This table covers 6 crystals of space group P6_3/mmc that contain antimony. It shows bulk modulus, mean nearest-neighbour distance and lattice parameter c. These were computed with PBEsol, using Quantum ESPRESSO.

```
crystal  bulk modulus (GPa)  mean nearest-neighbour distance (Å)    c (Å)
SrAuSb                55.11                                 2.96   8.6002
BaAuSb                51.94                                 3.03   9.2361
NaHgSb                27.43                                 3.00   8.6980
KHgSb                 24.58                                 3.10  10.1382
CsHgSb                23.54                                 3.20  11.5426
Na3Sb                 20.22                                 3.11   9.4526
```

Mean nearest-neighbour distance and bulk modulus tend to move in opposite directions. Where the mean nearest-neighbour distance is larger, the bulk modulus is usually lower. Compare BaAuSb with NaHgSb. BaAuSb has the larger mean nearest-neighbour distance: 3.03 Å against 3.00 Å. Its bulk modulus is higher, though: 51.94 GPa against 27.43 GPa.

For the 3 crystals that contain mercury, the mean bulk modulus comes to 25.18 GPa. For all other crystals, it comes to 42.42 GPa. The highest bulk modulus in the table belongs to SrAuSb. The lowest belongs to Na3Sb.